VASP was used to calculate the formation energy and volume per atom of 9 crystals of space group Cm with PBEsol, and the results were entered in the table. Unlike the other columns, the mean atomic mass was derived from the formula rather than calculated.

| crystal | formation energy (eV/atom) | volume per atom (Å³) | mean atomic mass (u) |
|---|---|---|---|
| GaIn2SbAs2 | -0.16 | 28.250 | 95 |
| Ge9Pb | 0.08 | 24.729 | 86 |
| AlGa2In3As6 | -0.25 | 25.404 | 80 |
| Ga4InSb2N3 | -0.10 | 18.303 | 68 |
| La4B2N2O3 | -2.15 | 14.196 | 59 |
| TiMoH | -0.19 | 11.052 | 48 |
| BaSrTi2O6 | -3.25 | 12.342 | 42 |
| SiGeO4 | -2.27 | 18.602 | 27 |
| AlInB4P3N3 | -0.26 | 11.064 | 27 |

Crystals with a higher formation energy tended to have a higher mean atomic mass as well. The tendency did not hold for AlInB4P3N3 and BaSrTi2O6. With a higher formation energy (-0.26 eV/atom against -3.25 eV/atom), AlInB4P3N3 nevertheless had the lower mean atomic mass of the two (27 u against 42 u).